Table: ionisation energy and electron affinity of films with (10-10) faces

Below are 8 films with (10-10) faces. Their ionisation energy and electron affinity come from calculations with r2SCAN+rVV10, run in VASP. The crystal structures were relaxed beforehand with r2SCAN, a different method from the one used for these values.

```
crystal           crystal structure              film  ionisation energy (eV)  electron affinity (eV)
Sn3N4(10-10)                 P6_3/m             7.6 Å                     6.1                   6.061
SiGe(10-10)                  P6_3mc  13.6 Å, H-capped                     4.5                   3.673
HgSe(10-10)                  P3_121             6.2 Å                     5.7                   4.477
InAs(10-10)                wurtzite            11.2 Å                     5.1                   4.263
GaSb(10-10)                wurtzite            15.2 Å                     4.6                   4.032
ScAl2GaO6(10-10)              P-3m1            10.9 Å                     6.3                   3.300
Mg4PBr5(10-10)                P-62m             6.8 Å                     6.0                   2.866
CdTe(10-10)                wurtzite             7.9 Å                     5.6                   3.801
```

Knowing the electron affinity of a crystal here tells us little about its ionisation energy. The two are not clearly related. For the electron affinity, the two ends of the range are Sn3N4(10-10) and Mg4PBr5(10-10). Sn3N4(10-10) sits at the top with 6.061 eV, and Mg4PBr5(10-10) sits at the bottom with 2.866 eV.